# Distance to the site's neighbours, substitution energy and change in volume per atom in a set of point defects in crystals that contain zinc

This table gathers calculated distance to the site's neighbours, substitution energy and change in volume per atom for 9 point defects in crystals that contain zinc. The calculations were done in UPET with PET-OMAD-S.

```json
[
  {"crystal": "Zn2CdO3", "crystal structure": "P3m1", "defect": "Ga-doped, cell of 24 atoms", "mean distance to neighbours (Å)": 1.88, "substitution energy (eV)": -2.0, "change in volume (%)": -2.2},
  {"crystal": "Zn3CdSe4", "crystal structure": "P-43m", "defect": "Mg-doped, cell of 32 atoms", "mean distance to neighbours (Å)": 2.54, "substitution energy (eV)": -1.3, "change in volume (%)": -0.5},
  {"crystal": "ZnGeO3", "crystal structure": "R3c", "defect": "Ga-doped, cell of 40 atoms", "mean distance to neighbours (Å)": 1.94, "substitution energy (eV)": -0.3, "change in volume (%)": 0.5},
  {"crystal": "ZnSiAs2", "crystal structure": "I-42d", "defect": "Al-doped, cell of 32 atoms", "mean distance to neighbours (Å)": 2.43, "substitution energy (eV)": -0.2, "change in volume (%)": 0.7},
  {"crystal": "Li2ZnPd4Sn", "crystal structure": "R-3m", "defect": "Ag-doped, cell of 32 atoms", "mean distance to neighbours (Å)": 2.72, "substitution energy (eV)": 1.1, "change in volume (%)": 1.2},
  {"crystal": "ZnAl4Pd", "crystal structure": "I222", "defect": "Mg-doped, −1.2% biaxial strain in the (100) plane, cell of 24 atoms", "mean distance to neighbours (Å)": 2.70, "substitution energy (eV)": 0.8, "change in volume (%)": 1.3},
  {"crystal": "ZnHgS2", "crystal structure": "P6_3mc", "defect": "Br-doped, cell of 32 atoms", "mean distance to neighbours (Å)": 2.78, "substitution energy (eV)": 0.2, "change in volume (%)": 2.2},
  {"crystal": "Li2ZnSi3", "crystal structure": "P3m1", "defect": "In-doped, cell of 24 atoms", "mean distance to neighbours (Å)": 2.70, "substitution energy (eV)": 0.0, "change in volume (%)": 3.0},
  {"crystal": "MgZn2S3", "crystal structure": "P3m1", "defect": "Sn-doped, +1% biaxial strain in the (0001) plane, cell of 24 atoms", "mean distance to neighbours (Å)": 2.71, "substitution energy (eV)": 2.0, "change in volume (%)": 3.2}
]
```

On the whole, the change in volume per atom goes up with the substitution energy: where the substitution energy is higher, the change in volume per atom tends to be larger too. Not every pair fits. Ag-doped Li2ZnPd4Sn has a substitution energy of 1.1 eV and In-doped Li2ZnSi3 one of 0.0 eV, so the substitution energy of Ag-doped Li2ZnPd4Sn is higher, but the change in volume per atom of Ag-doped Li2ZnPd4Sn is smaller: 1.2 %, compared with 3.0 % for In-doped Li2ZnSi3.